## Calculated mean nearest-neighbour distance and surface energy of films with (010) faces that contain germanium

In this table you will find 7 films with (010) faces that contain germanium. I computed their mean nearest-neighbour distance and surface energy with MACE-MPA-0, running MACE.

```
crystal	crystal structure	film	mean nearest-neighbour distance (Å)	surface energy (J/m²)
GeSnN2(010)	Ima2	3.9 Å	1.883	0.8
ZrGeO4(010)	Cmmm	10.0 Å	1.963	1.0
NiPtGe2(010)	Pmc2_1	11.9 Å	2.423	1.3
TiSiGe(010)	C2/c	4.2 Å	2.576	1.4
Ni2SiGe(010)	Pmn2_1	10.7 Å	2.333	1.5
GeSnO4(010)	P2_1/c	9.8 Å	1.892	1.1
WMoSi2Ge2(010)	Amm2	4.6 Å	2.565	1.5
```

I find the largest mean nearest-neighbour distance for TiSiGe(010), at 2.576 Å, and the smallest for GeSnN2(010), at 1.883 Å. On the whole, crystals with a higher surface energy also have a larger mean nearest-neighbour distance, though the rule is not strict. Not every pair fits. For Ni2SiGe(010) and TiSiGe(010) the surface energy is 1.5 J/m² and 1.4 J/m², the mean nearest-neighbour distance 2.333 Å and 2.576 Å, so Ni2SiGe(010) has the smaller mean nearest-neighbour distance in spite of its higher surface energy.